**Minimum direct gap and effective electron mass of crystals of space group R-3, computed values**

For 6 crystals of space group R-3, the minimum direct gap and effective electron mass given here were obtained from PBEsol calculations carried out with GPAW 26.7.0. The calculations start from structures that had already been relaxed with r2SCAN.

| crystal | minimum direct gap (eV) | electron mass (mₑ) |
|---|---|---|
| NbGaBr6 | 0.75 | 0.444 |
| NbGaCl6 | 1.26 | 0.701 |
| SnPbB2O6 | 3.80 | 0.524 |
| MgCdC2S6 | 1.34 | 0.491 |
| AlInO3 | 2.77 | 0.263 |
| TeSO6 | 1.48 | 0.496 |

No consistent pattern links the effective electron mass to the minimum direct gap among the crystals listed. Of all the crystals in the table, NbGaCl6 shows the largest effective electron mass (0.701 mₑ) and AlInO3 the smallest (0.263 mₑ).